Formation energies for crystals of space group Amm2 that contain phosphorus

The data set covers 8 crystals of space group Amm2 that contain phosphorus. Their formation energies are computed values, from PBE calculations run in GPAW. The column giving mean atomic mass is obtained from each formula and is not an outcome of the calculations.

| crystal | formation energy (eV/atom) | mean atomic mass (u) |
|---|---|---|
| Ga4AsP3 | -0.39 | 56 |
| AlGa3AsP3 | -0.44 | 50 |
| Al3GaAsP3 | -0.54 | 40 |
| Li4Ru3MoP4 | -0.61 | 46 |
| La2Be3As3P | -0.61 | 62 |
| Li4Co3MoP4 | -0.65 | 35 |
| Hf3CoNi2P3 | -1.02 | 89 |
| Sr2Zr2P3Cl3 | -1.41 | 56 |

Ga4AsP3 has the highest formation energy of all entries, at -0.39 eV/atom. At the other end is Sr2Zr2P3Cl3, with -1.41 eV/atom. Across these entries, formation energy does not follow mean atomic mass in any obvious way. The 4 crystals that contain arsenic have a mean formation energy of -0.49 eV/atom. For the remaining entries the mean is -0.92 eV/atom.